# The volume per atom, lattice parameter c and band gap of crystals of space group P2_1 that contain sulfur

Each of the 11 crystals of space group P2_1 that contain sulfur in this table comes with its volume per atom, lattice parameter c and band gap, as calculated with PBE in VASP 6.6.1.

```
crystal    volume per atom (Å³)  c (Å)  band gap (eV)
Ni2AsPS2                   14.9   5.64          0.000
Co2SbAsS2                  15.6   5.73          0.480
Ni2SbPS2                   16.1   5.81          0.000
SiGeS4                     25.3   5.95          1.859
Zr2TeSO2                   17.4   5.96          1.605
CoAuAs2S2                  17.3   5.96          0.000
Ni2TeCS2                   15.9   6.01          0.000
Pd2TeS3                    19.0   6.22          0.000
ZrTiS4                     19.4   6.31          0.398
Ba2SnPbS4                  31.2   6.32          1.285
Ru2Sb2TeS                  20.8   6.52          0.704
```

No crystal in the table exceeds the lattice parameter c of Ru2Sb2TeS, at 6.52 Å, and none falls below that of Ni2AsPS2, at 5.64 Å. Crystals with a larger lattice parameter c tend to have a larger volume per atom as well, though not in every case. Compare Ni2TeCS2 with SiGeS4. Ni2TeCS2 has a larger lattice parameter c, 6.01 Å against 5.95 Å, and still its volume per atom, at 15.9 Å³, is smaller than that of SiGeS4, at 25.3 Å³. ZrTiS4 and Ba2SnPbS4 have nearly the same lattice parameter c, 6.31 Å and 6.32 Å, but clearly different volumes per atom: 19.4 Å³ against 31.2 Å³. Split the table in two. The 3 crystals that contain arsenic average 5.78 Å in lattice parameter c, the others 6.14 Å.